## Results for crystals of two elements: mean nearest-neighbour distance and density

For this part of the work we calculated the mean nearest-neighbour distance and density of 8 crystals of two elements, using PET-MAD-S 1.6 as implemented in UPET, and the results are collected in the table below. No calculation stands behind the mean atomic mass, which we obtained from the formula of each crystal.

| crystal | mean nearest-neighbour distance (Å) | mean atomic mass (u) | density (g/cm³) |
|---|---|---|---|
| SiC2 (P-3m1) | 1.625 | 17.4 | 3.20 |
| Si3C (R-3) | 1.852 | 24.1 | 2.97 |
| NbAl12 (Im-3) | 2.760 | 32.1 | 3.12 |
| InP (P4/mmm) | 2.775 | 72.9 | 5.58 |
| TaW (Fd-3m) | 2.797 | 182.4 | 17.98 |
| AlAg (P4/mmm) | 2.834 | 67.4 | 6.84 |
| AuSn (NiAs type) | 2.838 | 157.8 | 11.42 |
| RbI3 (I4/mmm) | 3.414 | 116.5 | 4.47 |

Among these crystals, RbI3 has the largest mean nearest-neighbour distance, at 3.414 Å, while SiC2 has the smallest, at 1.625 Å. The table suggests that a higher mean atomic mass goes, more often than not, with a larger mean nearest-neighbour distance. This tendency does not hold everywhere. TaW has a higher mean atomic mass than RbI3 (182.4 u against 116.5 u), yet its mean nearest-neighbour distance of 2.797 Å is smaller than the 3.414 Å of RbI3.